## Point defects in crystals that contain chlorine compared by gap between filled and empty levels and maximum atomic spin moment

Below are the gap between filled and empty levels and maximum atomic spin moment of 10 point defects in crystals that contain chlorine. Each value comes from a rev-vdW-DF2 calculation carried out in VASP.

```
crystal    crystal structure                                            defect  gap between filled and empty levels (eV)  max. spin moment of an atom (μB)
NbCl3O               P-42_1m                                           12.5% N                                      0.00                               0.4
CrCl3                 P3_212        Cl vacancy (site 2 of 3), cell of 23 atoms                                      0.36                               3.2
SnCl2                   Pnma                        Al-doped, cell of 24 atoms                                      0.32                               0.2
CrInCl2O2               Pmm2                        Zn-doped, cell of 24 atoms                                      0.00                               2.6
AlClO                   Pmmn                         N-doped, cell of 24 atoms                                      0.69                               0.5
BeCl2                   Ibam                      Be vacancy, cell of 29 atoms                                      0.42                               0.4
MgZnCl4                P-4m2                                          3.12% Se                                      0.95                               0.5
NiCl2                   R-3m  7.14% Se, −2% biaxial strain in the (0001) plane                                      0.00                               1.4
Ag2ReCl6                 R-3                      Re vacancy, cell of 35 atoms                                      0.00                               1.4
CrClO                   Pmmn                  O interstitial, cell of 25 atoms                                      0.68                               2.8
```

In this table, the maximum atomic spin moment and the gap between filled and empty levels show no clear relation to each other.